### A table of crystals with the Heusler structure that contain silver with their maximum zone-centre phonon frequency without LO shift and lattice parameter a

In this exercise we look at 15 crystals with the Heusler structure that contain silver. For each one, the maximum zone-centre phonon frequency without LO shift and lattice parameter a were calculated with PET-OMat-S, using UPET.

```
crystal  max. phonon at Γ, no LO shift (cm⁻¹)   a (Å)
Ba2AgSb                                 86.39  8.3907
MgCd2Ag                                189.73  6.8459
Cd2AgAu                                116.90  6.7805
MgCdAg2                                193.94  6.7192
InAg2Au                                128.75  6.7093
MnAg2Sn                                137.09  6.6885
MgAlAg2                                232.40  6.5151
AgAuPd2                                168.51  6.4295
TiAl2Ag                                283.60  6.4001
AgPd2Ru                                174.80  6.3420
Li2AlAg                                382.82  6.2740
InNi2Ag                                202.88  6.1743
Ni2AgSn                                198.17  6.1737
Ni2AgGe                                212.22  5.9683
Ni2AgSi                                235.50  5.8624
```

The highest maximum zone-centre phonon frequency without LO shift in the table belongs to Li2AlAg (382.82 cm⁻¹). The lowest belongs to Ba2AgSb (86.39 cm⁻¹). Now compare maximum zone-centre phonon frequency without LO shift with lattice parameter a. On the whole, the crystals with a higher maximum zone-centre phonon frequency without LO shift are the ones whose lattice parameter a is smaller.

Compare TiAl2Ag and Ni2AgSn. TiAl2Ag has the higher maximum zone-centre phonon frequency without LO shift, 283.60 cm⁻¹ against 198.17 cm⁻¹. But its lattice parameter a, 6.4001 Å, is larger than the 6.1737 Å of Ni2AgSn. Here is one more exception to the tendency. Compare MgCd2Ag (maximum zone-centre phonon frequency without LO shift: 189.73 cm⁻¹, lattice parameter a: 6.8459 Å) with InAg2Au (maximum zone-centre phonon frequency without LO shift: 128.75 cm⁻¹, lattice parameter a: 6.7093 Å). Of the two, MgCd2Ag has the higher maximum zone-centre phonon frequency without LO shift, but its lattice parameter a is larger. A simple case is Ni2AgSi 235.50 cm⁻¹, Ni2AgGe 212.22 cm⁻¹, Ni2AgSn 198.17 cm⁻¹. Moving down the group, the maximum zone-centre phonon frequency without LO shift decreases at every step. If we pick out the 3 crystals that contain aluminium, their mean maximum zone-centre phonon frequency without LO shift is 299.61 cm⁻¹, compared with 170.41 cm⁻¹ for the remaining ones.